### Work function and density of states near the Fermi level of films that contain hafnium

Below are work function and density of states near the Fermi level for 8 films that contain hafnium. The values come from AM05 calculations run in SIESTA. The crystal structures were relaxed beforehand with PBE.

\begin{tabular}{lrrrr}
\hline
crystal & crystal structure & film & work function (eV) & DOS within 0.2 eV of the Fermi level (states/eV per atom) \\
\hline
HfN(001) & rock salt & 20.4 Å & 1.95 & 0.31 \\
LiZr3Hf2(11-20) & – & 10 Å, Li at the surface & 2.59 & 1.12 \\
MgZr3Hf2(11-20) & – & 10 Å, Mg at the surface & 2.70 & 1.09 \\
Zr3Hf2Ga(11-20) & – & 10 Å, Ga at the surface & 3.27 & 1.26 \\
Hf2TaNbC4(010) & C2/m & 6.4 Å & 3.41 & 0.41 \\
HfCo2WSi2(010) & Pmc2\_1 & 21.2 Å & 3.45 & 0.60 \\
HfRh3(111) & Cu3Au type & 9.1 Å & 4.34 & 1.04 \\
HfTiSi2Ge2(110) & F222 & 6.6 Å & 4.48 & 0.47 \\
\hline
\end{tabular}

1.26 states/eV per atom for Zr3Hf2Ga(11-20) is the highest density of states near the Fermi level listed. The lowest is 0.31 states/eV per atom, for HfN(001). Across these crystals, density of states near the Fermi level does not follow work function in any clear way. Split the table into the 3 crystals that contain zirconium and the rest. The mean density of states near the Fermi level is 1.16 states/eV per atom in the first group and 0.57 states/eV per atom in the second.